The density and formation energy in this table rest on calculations with PBE in CP2K 2026.2 and cover 16 crystals that contain potassium.

| crystal | structure | density (g/cm³) | formation energy (eV/atom) |
|---|---|---|---|
| KNbO3 | cubic perovskite | 4.6 | -2.4933 |
| KInBr2 | P-3m1 | 3.4 | -1.3079 |
| K2AgBi | Cmcm | 4.4 | -0.3291 |
| K2LaYTe4 | C2/m | 4.5 | -1.4726 |
| RbK2SbCl6 | Fm-3m | 2.1 | -1.5142 |
| K2SnPbI6 | P4/mmm | 3.8 | -1.0201 |
| KSrFe4As4 | C2/m | 5.6 | -0.3091 |
| KBiS2 | R-3m | 4.6 | -0.8303 |
| CsK3Cd4Sb4 | P2/m | 4.3 | -0.3986 |
| Cs3KTa2Cl12 | P-4m2 | 3.5 | -1.7446 |
| K2WBr5Cl | I4mm | 4.0 | -1.1428 |
| KAsS2 | R-3m | 3.1 | -0.5708 |
| KBa4Sb3O | I4/mcm | 4.7 | -1.3341 |
| KLaHf2O6 | Amm2 | 7.5 | -3.3301 |
| K2PH4N | Pm | 1.4 | -0.3142 |
| KLuHf2Se6 | Amm2 | 6.0 | -1.2415 |

No clear pattern connects the formation energies in this table with the densities. A mean formation energy of -2.3858 eV/atom holds for the 3 crystals that contain oxygen, against -0.9381 eV/atom for the rest. A similar formation energy does not mean a similar density: KSrFe4As4 has -0.3091 eV/atom and 5.6 g/cm³, K2PH4N has -0.3142 eV/atom and 1.4 g/cm³. The volumes that PBE gives usually exceed the measured ones slightly, so the densities fall slightly short.